**Calculated band gaps for crystals of space group R-3m that contain chlorine**

For 9 crystals of space group R-3m that contain chlorine, band gaps were computed at the LDA (VWN) level with FLEUR, as listed below. The calculations used structures previously relaxed with rev-vdW-DF2. The column of mean atomic mass was taken from the formulas, not computed.

| crystal | mean atomic mass (u) | band gap (eV) |
|---|---|---|
| SnPbCl4 | 78.0 | 2.16 |
| CdPtCl6 | 65.0 | 1.50 |
| HfCdCl6 | 63.0 | 3.56 |
| PdCl2 | 59.1 | 0.00 |
| CoCl2 | 43.3 | 0.00 |
| NiCl2 | 43.2 | 0.57 |
| FeCl2 | 42.2 | 0.00 |
| MnCl2 | 41.9 | 1.21 |
| MgCl2 | 31.7 | 5.12 |

The mean atomic mass and the band gap do not follow each other in any clear way here.